For 10 films that contain carbon, the ionisation energy, electron affinity and band gap were determined by calculation. The method was r2SCAN and the code was VASP 6.6.1. Prior to these calculations, all structures were relaxed using PBEsol.

```
crystal,crystal structure,film,ionisation energy (eV),electron affinity (eV),band gap (eV)
LaLuCO(11-20),R3m,7.1 Å,2.69,1.8,0.9
Si5C(100),I-4m2,"5.3 Å, H-capped",4.24,3.8,0.4
TiSiC2(11-20),P3m1,4.9 Å,4.35,3.7,0.6
TaSiC2(11-20),R3m,6.4 Å,4.36,4.1,0.3
Al2TeC(11-20),R3m,9.1 Å,4.54,3.8,0.7
Si4C(100),I-4m2,3.5 Å,4.59,4.4,0.2
Si3Sn2C(100),Imm2,11.2 Å,4.80,4.6,0.2
SiC3(11-20),R3m,5.6 Å,5.19,4.7,0.5
SiC(110),zinc blende,"6.2 Å, H-capped",5.37,2.5,2.9
CO2(001),P4_12_12,7.0 Å,9.57,3.6,6.0
```

A larger electron affinity is, for the most part, accompanied by a smaller band gap. Comparing SiC3(11-20) with TaSiC2(11-20) illustrates a departure from the trend. With an electron affinity of 4.7 eV against 4.1 eV, SiC3(11-20) might be expected to follow the pattern, yet its band gap of 0.5 eV is larger than the 0.3 eV found for TaSiC2(11-20).